# Effective electron mass, mean nearest-neighbour distance and effective hole mass of crystals that contain aluminium

This table covers 11 crystals that contain aluminium. It gives their effective electron mass, mean nearest-neighbour distance and effective hole mass, calculated with r2SCAN. The program was the unnamed code. The mean atomic mass is not a calculated result. It follows from the formula.

| crystal | mean atomic mass (u) | electron mass (mₑ) | mean nearest-neighbour distance (Å) | hole mass (mₑ) |
|---|---|---|---|---|
| AlCd2AgTe4 (P1) | 109 | 0.114 | 2.695 | 0.51 |
| AlGa3Sb3P (Pmm2) | 79 | 0.149 | 2.563 | 0.12 |
| Al7Sb4As3 (Cm) | 64 | 0.355 | 2.533 | 0.33 |
| Al2GaInN4 (P-6m2) | 37 | 0.191 | 1.994 | 0.60 |
| AlGa3O6 (Cm) | 33 | 0.300 | 1.830 | 3.41 |
| ZnAl3GaCdO8 (R3m) | 33 | 0.323 | 1.941 | 1.09 |
| Al2GaInBN5 (R3m) | 32 | 0.303 | 1.818 | 0.70 |
| Al3InN4 (P3m1) | 31 | 0.296 | 1.911 | 0.76 |
| Al4P3N (R3m) | 27 | 0.229 | 2.187 | 0.41 |
| Al3Ga2BN6 (P3m1) | 26 | 0.341 | 1.818 | 0.78 |
| AlHO2 (Pa-3) | 15 | 0.381 | 1.373 | 1.14 |

AlCd2AgTe4 has the largest mean nearest-neighbour distance in the table, 2.695 Å. AlHO2 has the smallest mean nearest-neighbour distance, 1.373 Å. As a rule, the mean nearest-neighbour distance is larger where the mean atomic mass is higher. The rule is not strict. An exception: AlGa3O6 has a higher mean atomic mass than Al4P3N (33 u against 27 u). Its mean nearest-neighbour distance is smaller all the same (1.830 Å against 2.187 Å).